## Results for point defects in crystals that contain zirconium: change in volume per atom and density of states near the Fermi level

The following table holds 10 point defects in crystals that contain zirconium together with their change in volume per atom and density of states near the Fermi level, all calculated by me with PBEsol in VASP.

```
crystal     crystal structure                                             defect  change in volume (%)  DOS within 0.4 eV of the Fermi level (states/eV per atom)
ZrMoN2                  P-6m2                         Hf-doped, cell of 36 atoms                 -0.17                                                       0.52
ZrTi2N3                I4/mmm                         Nb-doped, cell of 30 atoms                  0.64                                                       0.40
Zr3Ta4C7                 C2/m                                            4.76% P                  2.14                                                       0.29
ZrMn4Al8               I4/mmm                                           6.25% Ga                 -0.08                                                       0.68
Zr2HfCN2                P-3m1                          B-doped, cell of 24 atoms                  0.98                                                       0.27
Zr2AlC               P6_3/mmc                          N-doped, cell of 32 atoms                 -0.72                                                       0.38
ZrTi3Si3Ge                 Pm  16.7% Sb, +2.4% biaxial strain in the (001) plane                  2.35                                                       0.53
ZrTa2C3                 P-3m1                          B-doped, cell of 36 atoms                  0.51                                                       0.27
ZrWCS                   P-6m2                          O-doped, cell of 32 atoms                 -2.18                                                       0.39
ZrHfTaN3                 P3m1                                             3.7% O                  0.04                                                       0.34
```

No clear tendency links the change in volume per atom to the density of states near the Fermi level among these crystals. The change in volume per atom is largest for ZrTi3Si3Ge with 16.7% Sb, with 2.35 %, and smallest for O-doped ZrWCS, with -2.18 %.